### Computed formation energy and density across crystals that contain cobalt

Calculations with PBEsol in VASP gave the formation energy and density of 17 crystals that contain cobalt, which are listed here.

```
crystal        structure  formation energy (eV/atom)  density (g/cm³)
Co2NiRu3           P-3m1                        0.28            11.08
CoNi2Pt3          P4/mmm                       −0.09            16.39
TiZn2Co           P4/mmm                       −0.10             7.57
TaCo6W             P-6m2                       −0.21            13.19
Al2CoCu           Pmc2_1                       −0.34             5.94
TiCo4Ir2W           Amm2                       −0.34            14.41
CoNi3Si2Ge2         Pmm2                       −0.39             7.59
Fe2Co6NiSi3       I4/mmm                       −0.40             7.99
Ta3CoPd2Ge3         Amm2                       −0.40            12.77
CrCoB2            Pmn2_1                       −0.45             6.96
CoRuSi4           P4/mmm                       −0.46             5.55
Ti2CoPd             Pmma                       −0.46             7.79
Ta2NbCo3SiGe2       Amm2                       −0.52            11.00
Sc2CoGeN4          P-6m2                       −0.61             4.81
Al6CoNi4Pt        P4/mmm                       −0.71             7.45
CoAsO3              P4mm                       −0.81             5.87
LiCoO2            P6_3mc                       −1.57             5.10
```

The highest formation energy in the table belongs to Co2NiRu3, at 0.28 eV/atom. The lowest formation energy belongs to LiCoO2, at −1.57 eV/atom. The density is mostly higher where the formation energy is higher, though not in every case. Al2CoCu and Ta2NbCo3SiGe2 run against this tendency: Al2CoCu has the higher formation energy (−0.34 eV/atom against −0.52 eV/atom), yet its density is lower (5.94 g/cm³ against 11.00 g/cm³). These calculations do not establish whether all of the crystals can be made. Some of them exist only on paper.